The table lists distance to the site's neighbours, maximum gap near the Fermi level and maximum atomic spin moment for 10 point defects in crystals that contain oxygen. All values were calculated with r2SCAN+rVV10 in the unnamed plane-wave code.

\begin{tabular}{lrrrrr}
\hline
crystal & crystal structure & defect & mean distance to neighbours (Å) & max. gap near the Fermi level (eV) & max. spin moment of an atom (μB) \\
\hline
SiO2 & I-42d & Bi-doped, cell of 48 atoms & 2.10 & 4.0 & 0.172 \\
BaAl2O4 & P6\_322 & P-doped, cell of 42 atoms & 2.29 & 3.0 & 0.427 \\
Y2CN2O2 & P6\_3/mmc & Al-doped, cell of 42 atoms & 1.69 & 2.9 & 0.148 \\
TiO2 & rutile & 25\% La & 2.40 & 1.8 & 0.747 \\
Ba2CuO2F & R-3m & Ni-doped, cell of 42 atoms & 1.75 & 1.3 & 0.826 \\
SiSn6O8 & F-43m & Fe-doped, cell of 60 atoms & 1.88 & 1.2 & 3.801 \\
Ni2SiO4 & spinel & F-doped, cell of 28 atoms & 1.60 & 1.0 & 1.694 \\
PbTiO3 & P4mm & As-doped, cell of 40 atoms & 1.92 & 1.0 & 0.169 \\
ThSeO & P4/nmm & As-doped, cell of 24 atoms & 3.25 & 0.6 & 0.411 \\
MoO3 & Pnma & 12.5\% Ag & 1.99 & 0.2 & 0.937 \\
\hline
\end{tabular}

No clear link between maximum atomic spin moment and distance to the site's neighbours appears here. The distance to the site's neighbours ranges from 1.60 Å for F-doped Ni2SiO4 to 3.25 Å for As-doped ThSeO.